# The densities of states near the Fermi level of crystals that contain molybdenum from calculation

For 11 crystals that contain molybdenum, the densities of states near the Fermi level were computed with VASP using r2SCAN. The values are collected in the table below. Relaxation of the crystal structures had been carried out with PBE before the present calculations. Only the mean atomic mass is independent of the calculations. It is obtained from the formula of each crystal.

| crystal | structure | DOS within 0.2 eV of the Fermi level (states/eV per atom) | mean atomic mass (u) |
|---|---|---|---|
| TiMo2B6 | R-3m | 0.4 | 34 |
| RuMo7 | P2/m | 0.8 | 97 |
| CrMo2 | I4/mmm | 0.6 | 81 |
| MoSi2C3 | Imm2 | 0.4 | 31 |
| AgMo | CsCl type | 1.3 | 102 |
| ReMo | R-3m | 0.8 | 141 |
| TiMo3N4 | P-6m2 | 0.4 | 49 |
| CrMo2 | P-3m1 | 0.9 | 81 |
| GaMo6Bi | Pm-3 | 0.5 | 107 |
| Al2Mo2CN3 | P3m1 | 0.3 | 37 |
| WMoO4 | Cmmm | 0.3 | 57 |

The table shows a general tendency for the density of states near the Fermi level to rise with the mean atomic mass, even if individual crystals depart from it. Counter to this trend, the mean atomic mass of GaMo6Bi (107 u) is higher than that of CrMo2 (P-3m1) (81 u), and yet the density of states near the Fermi level of GaMo6Bi (0.5 states/eV per atom) is lower than that of CrMo2 (P-3m1) (0.9 states/eV per atom).